Crystals of two elements: density, density of states near the Fermi level and Fermi velocity

This table gives calculated values of the density, density of states near the Fermi level and Fermi velocity for 10 crystals of two elements, obtained with PBE+rVV10L in VASP 6.6.1.

```
crystal            density (g/cm³)  DOS within 0.2 eV of the Fermi level (states/eV per atom)  mean Fermi velocity (×10⁵ m/s)
TaC (zinc blende)           11.417                                                      0.359                            6.94
Hf2Au (I4/mmm)              15.086                                                      0.360                            4.89
TaAl3 (I4/mmm)               6.853                                                      0.162                            3.42
AlIr (R-3m)                 12.756                                                      0.538                            6.76
TiSe2 (CdI2 type)            5.248                                                      0.310                            3.84
NbB2 (P6/mmm)                6.866                                                      0.342                            8.15
Nb2C (CdI2 type)             7.794                                                      0.451                            3.05
AuPt (R-3m)                 19.772                                                      0.602                            6.24
V3Mn (Cmmm)                  6.882                                                      0.967                            3.72
SnH (P4_2/mmc)               6.021                                                      0.301                           11.40
```

Here the density of states near the Fermi level and the Fermi velocity do not vary together in any recognizable way. No crystal in the table exceeds the Fermi velocity of SnH, which is 11.40 ×10⁵ m/s, and none falls below that of Nb2C, which is 3.05 ×10⁵ m/s.